Calculations with LDA in CP2K gave the volumes per atom shown here. The table contains 9 crystals that contain aluminium. No calculation was needed for the mean atomic mass. The formula determines it.

```
crystal,structure,mean atomic mass (u),volume per atom (Å³)
AlIn3As4,P3m1,84,26.2
AlGaIn2Se6,Cm,80,23.7
Al6Se7,P2_1/m,55,20.3
AlB3Sb4,P-43m,68,20.1
ScAl3N4,Amm2,23,11.5
Sc8AlInN10,P2/m,32,10.8
Mg3Al2Si3N8,Pm,20,10.4
AlCoO3,R-3,27,8.3
Al2O3,Pbcn,20,8.1
```

A larger volume per atom tends to go with a higher mean atomic mass. The rule does not hold for every pair. Al6Se7 and AlB3Sb4 form an exception. The volume per atom of Al6Se7 is 20.3 Å³, against 20.1 Å³ for AlB3Sb4. The mean atomic mass of Al6Se7 is 55 u, which is lower than the 68 u of AlB3Sb4. Among the crystals, 3 contain indium. Their mean volume per atom is 20.2 Å³, against 13.1 Å³ for the rest.

The densities here are probably slightly too high. LDA usually gives volumes slightly smaller than measured.